Listed below are 18 crystals that contain zirconium together with their mean nearest-neighbour distance and density. These values were obtained from CHGNet 0.3.0 calculations in the chgnet package. The mean atomic mass is included for reference. It is determined by the formula, not by the calculations.

```
crystal,mean nearest-neighbour distance (Å),mean atomic mass (u),density (g/cm³)
ZrSi2O6 (C222),1.67,27.0,2.6
Zr2V3N5 (R-3m),2.14,40.5,6.6
Sr2ZrTiO6 (Amm2),2.07,41.0,4.9
ZrO2 (Pca2_1),2.09,41.1,5.8
SrZrO3 (R3m),2.19,45.4,5.1
Zr3HfO8 (Pmm2),2.08,48.3,6.9
Zr2SN2 (P-3m1),2.29,48.5,5.3
ZrSi2 (Fddd),2.53,49.1,4.9
Ba3ZrTi2O9 (P4mm),2.17,49.5,5.9
BaSrZr2O6 (P4/mmm),2.28,50.3,5.5
Ba2ZrTiO6 (P4/mmm),2.20,51.0,5.9
SrCaZrPtO6 (Pmmm),2.19,51.0,6.2
Ba2ZrVS6 (P-3m1),2.58,60.9,4.0
Zr3TaAl2C2 (P3m1),2.43,66.6,6.7
Zr2Al (I4/mcm),2.85,69.8,5.5
ZrNi (CsCl type),2.78,75.0,7.5
Zr2Ni (I4/mcm),2.74,80.4,7.2
ZrHfMo4 (F-43m),2.83,108.9,9.9
```

As a rule, though not without exceptions, the crystals with the higher mean atomic mass are also those with the larger mean nearest-neighbour distance. One exception is Ba2ZrTiO6, compared with ZrSi2. Although the mean atomic mass of Ba2ZrTiO6 is higher (51.0 u against 49.1 u), its mean nearest-neighbour distance (2.20 Å) is smaller than that of ZrSi2 (2.53 Å). At 2.85 Å, the mean nearest-neighbour distance of Zr2Al is the largest in this set. That of ZrSi2O6, at 1.67 Å, is the smallest.